**Films with (001) faces that contain tellurium: band gap, electron affinity and mean nearest-neighbour distance**

The table lists the band gap, electron affinity and mean nearest-neighbour distance of 11 films with (001) faces that contain tellurium, calculated with r2SCAN in VASP.

| crystal | crystal structure | film | band gap (eV) | electron affinity (eV) | mean nearest-neighbour distance (Å) |
|---|---|---|---|---|---|
| RuTe2(001) | Pa-3 | 12.8 Å | 0.55 | 4.5 | 2.60 |
| PbTe(001) | rock salt | 19.3 Å | 1.32 | 3.5 | 3.11 |
| BaSrTe2(001) | – | 13 Å, Ba at the surface | 1.96 | 2.2 | 3.35 |
| SrTe(001) | – | 13 Å, Sr at the surface | 2.28 | 2.5 | 3.32 |
| KNaTe(001) | Pnma | 4.6 Å | 2.34 | 0.9 | 3.13 |
| SrSnTe2(001) | – | 13 Å, Sn at the surface | 0.95 | 4.0 | 3.11 |
| MgTe(001) | rock salt | 14.9 Å | 0.98 | 4.2 | 2.91 |
| AuTeI(001) | P2_1/c | 14.3 Å | 1.13 | 5.0 | 2.65 |
| SrCaTe2(001) | – | 13 Å, Ca at the surface | 2.27 | 2.8 | 3.22 |
| RhAsTe(001) | P2_13 | 6.2 Å | 0.46 | 4.6 | 2.47 |
| Pb4TeSe2S(001) | C2/m | 14.2 Å | 1.39 | 4.1 | 2.85 |

Crystals with a larger mean nearest-neighbour distance generally have a smaller electron affinity. Although SrTe(001) has a larger mean nearest-neighbour distance than KNaTe(001) (3.32 Å and 3.13 Å), its electron affinity of 2.5 eV is larger than the 0.9 eV of KNaTe(001). PbTe(001) and KNaTe(001) differ little in mean nearest-neighbour distance, 3.11 Å compared with 3.13 Å, but considerably in electron affinity, 3.5 eV compared with 0.9 eV. The mean nearest-neighbour distance is largest for BaSrTe2(001), at 3.35 Å, and smallest for RhAsTe(001), at 2.47 Å.